The table holds mean nearest-neighbour distance, lattice parameter c, density and lattice parameter b for 6 crystals of space group P1 that contain bromine. The values come from PBE calculations run in VASP.

```
crystal       mean nearest-neighbour distance (Å)  c (Å)  density (g/cm³)   b (Å)
CsSrBr3                                      3.24   6.03             3.49  6.0279
Pb4AsTe2Br                                   3.08   9.18             7.61  9.1322
ScAlBr5Cl                                    2.49   6.95             3.85  6.5394
Pd4As3PBr4                                   2.41   6.91             5.92  6.8835
Pd4AsP3Br4                                   2.34   6.79             5.66  6.7869
Hf4As2BrClO4                                 2.26   5.98             8.76  5.7798
```

Of all entries, Pb4AsTe2Br has the largest lattice parameter c, at 9.18 Å, and Hf4As2BrClO4 the smallest, at 5.98 Å. The tendency is clear but not strict: a larger lattice parameter b usually means a larger lattice parameter c. An exception: Pd4As3PBr4, with lattice parameter b 6.8835 Å, has a lattice parameter c of 6.91 Å, while ScAlBr5Cl, with lattice parameter b 6.5394 Å, has 6.95 Å. So Pd4As3PBr4 has the larger lattice parameter b, but its lattice parameter c is smaller. Calculations of this kind do not show whether all of these crystals can be made. Some exist only on paper.